For 7 crystals of three elements, net spin moments per atom were calculated with PBEsol in SIESTA. The table sums up what came out. The crystal structures had been relaxed beforehand with PBE. Unlike the other columns, mean atomic mass follows from the chemical formula alone.

| crystal | structure | mean atomic mass (u) | net moment per atom (μB) |
|---|---|---|---|
| FeNiPt | P3m1 | 103.21 | 1.26 |
| CoNi4Cu | Cm | 59.54 | 0.69 |
| Al2CoNi | Imm2 | 42.90 | 0.00 |
| Fe2NiSn | Ama2 | 72.27 | 1.26 |
| MnInNi2 | P4/mmm | 71.79 | 1.04 |
| Al2CoNi | P4/mmm | 42.90 | 0.13 |
| Mn2PbSb | P-6m2 | 109.71 | 1.64 |

Sorting by mean atomic mass mostly sorts by net spin moment per atom as well: crystals with a higher mean atomic mass generally show a larger net spin moment per atom. The net spin moment per atom is largest for Mn2PbSb, at 1.64 μB, and smallest for Al2CoNi (Imm2), at 0.00 μB. Taking the 3 crystals that contain cobalt as one group, their mean net spin moment per atom is 0.27 μB, while the rest of the table averages 1.30 μB.